The unnamed code was used with PBEsol to calculate the electron affinity, mean nearest-neighbour distance, band gap and surface energy of the 12 films that contain arsenic tabulated below.

| crystal | crystal structure | film | electron affinity (eV) | mean nearest-neighbour distance (Å) | band gap (eV) | surface energy (J/m²) |
|---|---|---|---|---|---|---|
| KAg2AsO4(100) | I-42m | 11.8 Å | 4.7 | 1.9673 | 0.5 | 0.29 |
| In5AsP3N(010) | Imm2 | 4.1 Å | 4.5 | 2.3797 | 0.5 | 0.55 |
| AlGa4InAs6(010) | Cm | 18.2 Å | 4.2 | 2.4543 | 0.8 | 0.66 |
| Al3InAs4(010) | Cm | 6.1 Å | 4.5 | 2.4600 | 0.9 | 0.70 |
| GaInAs2(11-20) | P3m1 | 8.3 Å | 3.9 | 2.4952 | 1.2 | 0.47 |
| In2AsP(11-20) | R3m | 4.2 Å | 3.6 | 2.5259 | 1.6 | 0.50 |
| AlInSbAs(11-20) | P3m1 | 8.6 Å | 3.9 | 2.5375 | 1.2 | 0.51 |
| In3AsP2(010) | Imm2 | 6.3 Å | 4.7 | 2.5505 | 0.4 | 0.72 |
| MgSnAs2(11-20) | R3m | 8.6 Å | 4.5 | 2.5534 | 0.6 | 0.53 |
| Al4Sb3As(11-20) | R3m | 8.5 Å | 4.3 | 2.5746 | 0.7 | 0.61 |
| InAs(10-10) | wurtzite | 7.5 Å | 4.1 | 2.5951 | 0.8 | 0.46 |
| Sr2ZnAsP(100) | Cmc2_1 | 8.4 Å | 2.6 | 2.5971 | 0.6 | 0.92 |

There is a broad tendency for a larger electron affinity to go with a smaller band gap. The trend does not hold for Al3InAs4(010) and Sr2ZnAsP(100). Although Al3InAs4(010) has the larger electron affinity of the two (4.5 eV versus 2.6 eV), its band gap of 0.9 eV is larger than that of Sr2ZnAsP(100) (0.6 eV). The mean band gap is 0.9 eV for the 8 crystals that contain indium and 0.6 eV for those that do not. At 1.6 eV, the band gap of In2AsP(11-20) is the largest in the table, whereas that of In3AsP2(010), at 0.4 eV, is the smallest.